## Boron interstitials: defect formation energy, maximum shift of a host atom and density of states near the Fermi level

For 9 boron interstitials, the defect formation energy, maximum shift of a host atom and density of states near the Fermi level were calculated with r2SCAN. The calculations were done in the unnamed plane-wave code. The table shows the results.

| crystal | crystal structure | defect | defect formation energy (eV) | max. shift of a host atom (Å) | DOS within 0.4 eV of the Fermi level (states/eV per atom) |
|---|---|---|---|---|---|
| ZrN | I4/mmm | B interstitial, +1.6% biaxial strain in the (001) plane, cell of 33 atoms | 3.3 | 1.48 | 0.3 |
| ZrSi2 | Cmcm | B interstitial, cell of 31 atoms | 2.6 | 0.27 | 0.3 |
| CuIr | R-3m | B interstitial, cell of 33 atoms | 0.0 | 0.41 | 0.8 |
| Ti6NO2 | P-31m | B interstitial, cell of 28 atoms | -0.5 | 0.10 | 0.5 |
| Mo3B2 | P4/mbm | B interstitial, cell of 31 atoms | 3.0 | 0.38 | 0.5 |
| ZrCuSi2 | P4/nmm | B interstitial, −1% biaxial strain in the (001) plane, cell of 33 atoms | 0.6 | 0.26 | 0.2 |
| Ti8C5 | R-3m | B interstitial, cell of 27 atoms | -0.6 | 0.08 | 0.4 |
| Ru | fcc | B interstitial, cell of 37 atoms | -0.3 | 0.15 | 1.0 |
| Co2Ni2Si7Ge | Fmm2 | B interstitial, cell of 25 atoms | 3.6 | 0.48 | 0.2 |

Among these crystals, the maximum shift of a host atom is largest for the B interstitial in ZrN, with 1.48 Å. It is smallest for the B interstitial in Ti8C5, with 0.08 Å. When the defect formation energy is higher, the maximum shift of a host atom is usually larger too. Comparing the B interstitial in ZrSi2 and the B interstitial in CuIr shows an exception. The defect formation energy is higher for the B interstitial in ZrSi2 (2.6 eV) than for the B interstitial in CuIr (0.0 eV). The maximum shift of a host atom, however, is smaller for the B interstitial in ZrSi2 (0.27 Å) than for the B interstitial in CuIr (0.41 Å). A mean maximum shift of a host atom of 0.67 Å is found for the 3 crystals that contain zirconium. The remaining crystals give a mean of 0.27 Å. Every defect in this list is neutral. Atoms are exchanged with the pure elements to form it, and the energies are given on that basis.